For 14 point defects in crystals that contain tungsten, the maximum shift of a host atom and outward shift of the neighbours given below were calculated with PET-OMat-S+D3(BJ) using UPET 0.3.1.

```json
[
  {"crystal": "ZnCdW2O8", "crystal structure": "P2", "defect": "W vacancy (6-fold site), cell of 23 atoms", "max. shift of a host atom (Å)": 0.4, "mean outward shift of neighbours (Å)": 0.218},
  {"crystal": "W4Se7S", "crystal structure": "P3m1", "defect": "W vacancy (site 2 of 4), cell of 35 atoms", "max. shift of a host atom (Å)": 0.1, "mean outward shift of neighbours (Å)": -0.071},
  {"crystal": "W2Mo2SeS7", "crystal structure": "P3m1", "defect": "W vacancy (next to 3 S and 3 Se), cell of 35 atoms", "max. shift of a host atom (Å)": 0.1, "mean outward shift of neighbours (Å)": -0.055},
  {"crystal": "W5Se4S6", "crystal structure": "Cm", "defect": "Se-on-S antisite (site 4 of 6), cell of 30 atoms", "max. shift of a host atom (Å)": 0.0, "mean outward shift of neighbours (Å)": 0.015},
  {"crystal": "WMoTe2Se2", "crystal structure": "P3m1", "defect": "Te-on-Se antisite (next to 3 Mo), cell of 24 atoms", "max. shift of a host atom (Å)": 0.1, "mean outward shift of neighbours (Å)": 0.054},
  {"crystal": "WMoSe4", "crystal structure": "Pmma", "defect": "Mo-on-W antisite, cell of 24 atoms", "max. shift of a host atom (Å)": 0.0, "mean outward shift of neighbours (Å)": -0.002},
  {"crystal": "WMoO4", "crystal structure": "P-6m2", "defect": "Mo-on-W antisite, cell of 24 atoms", "max. shift of a host atom (Å)": 0.0, "mean outward shift of neighbours (Å)": 0.004},
  {"crystal": "W2Mo3Se7S3", "crystal structure": "Cm", "defect": "W vacancy (next to 2 S and 4 Se), cell of 29 atoms", "max. shift of a host atom (Å)": 0.3, "mean outward shift of neighbours (Å)": -0.025},
  {"crystal": "W2MoSe2S4", "crystal structure": "Cm", "defect": "Se-on-S antisite (site 1 of 4), cell of 27 atoms", "max. shift of a host atom (Å)": 0.0, "mean outward shift of neighbours (Å)": 0.011},
  {"crystal": "WMo3Se3S5", "crystal structure": "P3m1", "defect": "W-on-Mo antisite (site 3 of 3), cell of 36 atoms", "max. shift of a host atom (Å)": 0.0, "mean outward shift of neighbours (Å)": 0.003},
  {"crystal": "WMoS4", "crystal structure": "Pmma", "defect": "S vacancy (next to 1 Mo and 2 W), cell of 23 atoms", "max. shift of a host atom (Å)": 0.0, "mean outward shift of neighbours (Å)": -0.018},
  {"crystal": "WSe2", "crystal structure": "P6_3/mmc", "defect": "W vacancy, +0.8% biaxial strain in the (0001) plane, cell of 23 atoms", "max. shift of a host atom (Å)": 0.1, "mean outward shift of neighbours (Å)": -0.036},
  {"crystal": "WMo3Se2S6", "crystal structure": "P-6m2", "defect": "Mo vacancy (site 1 of 2), cell of 35 atoms", "max. shift of a host atom (Å)": 0.1, "mean outward shift of neighbours (Å)": 0.007},
  {"crystal": "W4TeS7", "crystal structure": "P3m1", "defect": "S vacancy (site 3 of 7), cell of 35 atoms", "max. shift of a host atom (Å)": 0.1, "mean outward shift of neighbours (Å)": -0.011}
]
```

Of all entries, the largest outward shift of the neighbours belongs to the W vacancy in ZnCdW2O8 (0.218 Å) and the smallest outward shift of the neighbours to the W vacancy in W4Se7S (-0.071 Å). Knowing the maximum shift of a host atom of one of these crystals gives little indication of its outward shift of the neighbours.